Each row gives density of states near the Fermi level and Fermi velocity for one of 9 crystals that contain carbon. The values come from LDA calculations in GPAW 26.7.0. All structures had first been relaxed using r2SCAN.

```
crystal     structure  DOS within 0.2 eV of the Fermi level (states/eV per atom)  mean Fermi velocity (×10⁵ m/s)
ZrC         rock salt                                                        0.2                           5.548
WGeC2            P3m1                                                        0.2                           5.291
ZrHfCN            R3m                                                        0.2                           8.362
Sn2C     antifluorite                                                        0.3                           7.564
HfNbC2         P4/mmm                                                        0.3                           6.904
HfWSiC            R3m                                                        0.3                           3.543
Hf2AlC           Imm2                                                        0.6                           2.875
TaWC2            P3m1                                                        0.6                           3.707
Hf2GeC           Imm2                                                        0.7                           3.363
```

The density of states near the Fermi level and the Fermi velocity tend to move in opposite directions in this table. The tendency does not hold for Sn2C and WGeC2. Here Sn2C has the higher density of states near the Fermi level, 0.3 states/eV per atom against 0.2 states/eV per atom, but a higher Fermi velocity, 7.564 ×10⁵ m/s against 5.291 ×10⁵ m/s. For ZrHfCN the Fermi velocity is 8.362 ×10⁵ m/s, the highest value here. For Hf2AlC it is 2.875 ×10⁵ m/s, the lowest value.